### Calculated refractive index at 589 nm with excitons and energy of the first bright exciton of crystals that contain beryllium

Calculations with HSE06+BSE in VASP provided the refractive index at 589 nm with excitons and energy of the first bright exciton of 6 crystals that contain beryllium, which are presented in the following table. Structural relaxation was carried out beforehand with a different method, r2SCAN. The mean atomic mass requires no calculation of the kind reported here, since it is fixed by the chemical formula.

| crystal | structure | refractive index at 589 nm, with excitons | mean atomic mass (u) | first bright exciton (eV) |
|---|---|---|---|---|
| Li2BeSnS4 | I-4 | 2.42 | 33.73 | 3.3 |
| Na2BeSnS4 | I-4 | 2.40 | 37.74 | 3.1 |
| BeO | rock salt | 1.95 | 12.51 | 9.8 |
| BeO | zinc blende | 1.82 | 12.51 | 8.8 |
| BeO | wurtzite | 1.78 | 12.51 | 8.7 |
| BeO | P4_2/mnm | 1.74 | 12.51 | 8.6 |

Of all entries, BeO (rock salt) has the highest energy of the first bright exciton and Na2BeSnS4 the lowest energy of the first bright exciton, at 9.8 eV and 3.1 eV respectively. For most pairs of crystals in the table, the one with the higher mean atomic mass has the lower energy of the first bright exciton.